## Computed maximum gap near the Fermi level and maximum shift of a host atom of point defects in crystals that contain sulfur

The table lists 12 point defects in crystals that contain sulfur together with their maximum gap near the Fermi level and maximum shift of a host atom, calculated with r2SCAN+rVV10 in VASP.

| crystal | crystal structure | defect | max. gap near the Fermi level (eV) | max. shift of a host atom (Å) |
|---|---|---|---|---|
| ZrHf2Se4S2 | P3m1 | Zr-on-Hf antisite (next to 3 S and 3 Se), cell of 36 atoms | 0.65 | 0.03 |
| W2Te2SeS | P3m1 | Se-on-S antisite, cell of 24 atoms | 0.44 | 0.03 |
| W3MoS8 | Pmm2 | S vacancy (site 4 of 4), cell of 23 atoms | 0.29 | 0.04 |
| WSeS | P-6m2 | S vacancy, cell of 23 atoms | 0.33 | 0.04 |
| SnSeS | P3m1 | S-on-Sn antisite (next to 6 Se), cell of 24 atoms | 0.71 | 0.09 |
| MoS2 | P6_3/mmc | Cu interstitial, cell of 25 atoms | 0.72 | 0.14 |
| ZrPtTeS3 | P3m1 | S-on-Te antisite, cell of 24 atoms | 0.40 | 0.15 |
| PtSnSe2S2 | Pm | Pt-on-Se antisite (next to 2 Pt and 1 Sn), cell of 24 atoms | 0.86 | 0.22 |
| PbS | P6_3mc | F interstitial, cell of 37 atoms | 0.54 | 0.50 |
| NiPS3 | C2/m | Ni-on-S antisite (site 2 of 2), cell of 30 atoms | 0.95 | 0.51 |
| MnC2S2N2 | P-1 | S vacancy, cell of 27 atoms | 2.12 | 0.61 |
| CdPbSeS | R3m | S interstitial, cell of 29 atoms | 1.00 | 0.70 |

The mean maximum shift of a host atom is 0.04 Å over the 3 crystals that contain tungsten and 0.33 Å over the remaining ones. A larger maximum shift of a host atom goes, as a rule, with a larger maximum gap near the Fermi level. The tendency does not hold for the S-on-Te antisite in ZrPtTeS3 and the Zr-on-Hf antisite in ZrHf2Se4S2. With a maximum shift of a host atom of 0.15 Å, the S-on-Te antisite in ZrPtTeS3 exceeds the Zr-on-Hf antisite in ZrHf2Se4S2 (0.03 Å), but the maximum gap near the Fermi level of the S-on-Te antisite in ZrPtTeS3, 0.40 eV, is smaller than that of the Zr-on-Hf antisite in ZrHf2Se4S2, 0.65 eV.